## Density, transverse speed of sound and bulk modulus of selected crystals that contain silicon

All values below are calculated results, not measurements: density, transverse speed of sound and bulk modulus of 11 crystals that contain silicon, obtained with SevenNet-0 using SevenNet. Whether every crystal listed can be made is not something these calculations tell you. Some are known only as calculated structures.

| crystal | density (g/cm³) | transverse speed of sound (km/s) | bulk modulus (GPa) |
|---|---|---|---|
| Co3PtSi8 (Cmmm) | 6.0 | 1.3 | 149 |
| Pt3IrSi3Ge (Pm) | 12.5 | 1.5 | 153 |
| CoSiGe (P4/mmm) | 6.4 | 1.9 | 128 |
| Hf3Co3SiGe2 (P-6) | 10.9 | 2.1 | 164 |
| CoIrSi2 (Pmn2_1) | 9.7 | 2.3 | 172 |
| Zn4SiSnO8 (I-4) | 4.9 | 2.5 | 111 |
| Co3IrSi3Ge (Pm) | 8.6 | 2.7 | 190 |
| SiGeSn2N4 (Pma2) | 5.9 | 2.7 | 89 |
| SiGeSnO6 (Cc) | 4.4 | 3.3 | 81 |
| Mg2Zn2SiSnO8 (C2/m) | 4.8 | 3.4 | 149 |
| ZrSiGeSnO8 (Pmmm) | 5.5 | 4.2 | 207 |

Transverse speed of sound and density run against each other here: a higher transverse speed of sound mostly comes with a lower density. Compare Hf3Co3SiGe2 with Co3PtSi8: transverse speed of sound 2.1 km/s against 1.3 km/s, so Hf3Co3SiGe2 has the higher transverse speed of sound. Its density, 10.9 g/cm³, is still higher than the 6.0 g/cm³ of Co3PtSi8. For the 3 entries that contain iridium, the average density comes to 10.3 g/cm³, and for the remainder to 6.1 g/cm³. The highest density in the table belongs to Pt3IrSi3Ge (12.5 g/cm³), the lowest to SiGeSnO6 (4.4 g/cm³).